### Computed density of states near the Fermi level and change in volume per atom across point defects in crystals that contain scandium

For 11 point defects in crystals that contain scandium, we calculated the density of states near the Fermi level and change in volume per atom with PBEsol as implemented in GPAW.

```
crystal     crystal structure                                              defect  DOS within 0.4 eV of the Fermi level (states/eV per atom)  change in volume (%)
ScAl2As3                P-6m2                                            12.5% Pb                                                       0.34                   3.9
NaLi6Sc                  R-3m                          Zn-doped, cell of 32 atoms                                                       0.76                  -1.6
ScVSi2S2                 P4mm                          In-doped, cell of 24 atoms                                                       0.47                   3.2
YSc3B8                 P6/mmm                           S-doped, cell of 24 atoms                                                       0.28                   1.7
ScTiH4                   R-3m                          Nb-doped, cell of 24 atoms                                                       0.33                   1.0
ScRuP                   P-62m                                             16.7% S                                                       0.43                  -0.2
ScTaH2                   Pmmm  12.5% Bi, −0.75% biaxial strain in the (001) plane                                                       0.41                   1.2
ScTaC2                   R-3m                          Pb-doped, cell of 28 atoms                                                       0.24                   2.8
Sc3Ir2RuP3               Amm2                                            16.7% As                                                       0.46                   1.6
SrScB4C4                 P4/m                          Nb-doped, cell of 40 atoms                                                       0.11                  -1.3
ScFe2             cubic Laves                          Ta-doped, cell of 24 atoms                                                       0.85                  -0.5
```

No consistent trend connects the density of states near the Fermi level with the change in volume per atom in this table. ScAl2As3 with 12.5% Pb shows the largest change in volume per atom, 3.9 %. At the other end, Zn-doped NaLi6Sc has the smallest change in volume per atom, -1.6 %.